Using MS2 in VASP, we calculated the densities of states near the Fermi level of 9 crystals of two elements, and the results are collected in the table below. The structures used here come from an earlier relaxation with PBE, a different method from the one used for the values. Mean atomic masses come straight from the formulae rather than from the calculations.

| crystal | structure | DOS within 0.2 eV of the Fermi level (states/eV per atom) | mean atomic mass (u) |
|---|---|---|---|
| LiCu3 | I4/mmm | 0.3 | 49.4 |
| NbW4 | C2/m | 0.4 | 165.7 |
| W4Mo | C2/m | 0.5 | 166.3 |
| Re3B | Cmcm | 0.6 | 142.4 |
| Ti2Pd | I4/mmm | 0.6 | 67.4 |
| TiW4 | C2/m | 0.6 | 156.6 |
| Mo3B | Cmcm | 0.6 | 74.7 |
| Ta2Co | I4/mcm | 0.9 | 140.3 |
| Ti3Sb | Pm-3n | 1.6 | 66.3 |

The density of states near the Fermi level spans the range from 0.3 states/eV per atom for LiCu3 to 1.6 states/eV per atom for Ti3Sb. In this table, the mean atomic mass does not rise or fall in any consistent way with the density of states near the Fermi level. A mean density of states near the Fermi level of 0.9 states/eV per atom for the 3 crystals that contain titanium compares with 0.6 states/eV per atom for all the others.